### Table: density, mean nearest-neighbour distance and formation energy for crystals of space group P6/mmm

This memo collects calculated density, mean nearest-neighbour distance and formation energy for 7 crystals of space group P6/mmm. The calculations were run with PBE in the unnamed code. A note on the mass column. No calculation is needed for it. It comes from the chemical formula alone.

<table>
<tr><th>crystal</th><th>mean atomic mass (u)</th><th>density (g/cm³)</th><th>mean nearest-neighbour distance (Å)</th><th>formation energy (eV/atom)</th></tr>
<tr><td>ReMoO6</td><td>47.3</td><td>5.240</td><td>1.8873</td><td>-1.749</td></tr>
<tr><td>FeSi</td><td>42.0</td><td>5.349</td><td>2.3887</td><td>-0.313</td></tr>
<tr><td>Ir6MoSi6</td><td>109.1</td><td>12.274</td><td>2.4735</td><td>-0.267</td></tr>
<tr><td>Pd6MoSi6</td><td>69.5</td><td>7.680</td><td>2.4956</td><td>-0.256</td></tr>
<tr><td>MgCo6Ge6</td><td>62.6</td><td>7.879</td><td>2.4476</td><td>-0.223</td></tr>
<tr><td>TiGe2</td><td>64.4</td><td>6.362</td><td>2.6709</td><td>-0.087</td></tr>
<tr><td>Cd2Bi</td><td>144.6</td><td>8.865</td><td>3.0823</td><td>0.119</td></tr>
</table>

A rough rule holds in this set. A higher formation energy tends to come with a larger mean nearest-neighbour distance. Treat it as a tendency only. The trend does not hold for every pair. Compare MgCo6Ge6 with Ir6MoSi6. The formation energy of MgCo6Ge6 is -0.223 eV/atom, that of Ir6MoSi6 is -0.267 eV/atom. But the mean nearest-neighbour distance of MgCo6Ge6 is smaller, at 2.4476 Å against 2.4735 Å. Start with the extremes. Cd2Bi has the largest mean nearest-neighbour distance in the table, at 3.0823 Å. ReMoO6 has the smallest, at 1.8873 Å.